Computed maximum zone-centre phonon frequency without LO shift, minimum direct gap, effective electron mass and lattice parameter a of selected crystals of space group P6_3

The maximum zone-centre phonon frequency without LO shift, minimum direct gap, effective electron mass and lattice parameter a of 6 crystals of space group P6_3 are given in the table below. None of these values is measured: each was calculated with PBEsol in VASP 6.6.1.

| crystal | max. phonon at Γ, no LO shift (cm⁻¹) | minimum direct gap (eV) | electron mass (mₑ) | a (Å) |
|---|---|---|---|---|
| KGaSnO4 | 884.71 | 2.40 | 0.366 | 5.485 |
| KGaGeO4 | 939.54 | 3.31 | 0.395 | 5.273 |
| KGaSiO4 | 1078.88 | 4.07 | 0.465 | 5.183 |
| LuH3O3 | 3605.26 | 3.78 | 0.469 | 6.148 |
| KAlSiO4 | 1100.31 | 4.61 | 0.484 | 5.158 |
| LiSe3I | 455.86 | 1.43 | 0.603 | 7.147 |

In most cases a larger minimum direct gap goes with a higher maximum zone-centre phonon frequency without LO shift. KGaSiO4 goes against this. Its minimum direct gap is larger than that of LuH3O3 (4.07 eV against 3.78 eV), yet its maximum zone-centre phonon frequency without LO shift is lower (1078.88 cm⁻¹ against 3605.26 cm⁻¹). The series KGaSiO4 1078.88 cm⁻¹, KGaGeO4 939.54 cm⁻¹, KGaSnO4 884.71 cm⁻¹ replaces one element by the next one down the same group, and the maximum zone-centre phonon frequency without LO shift decreases every time.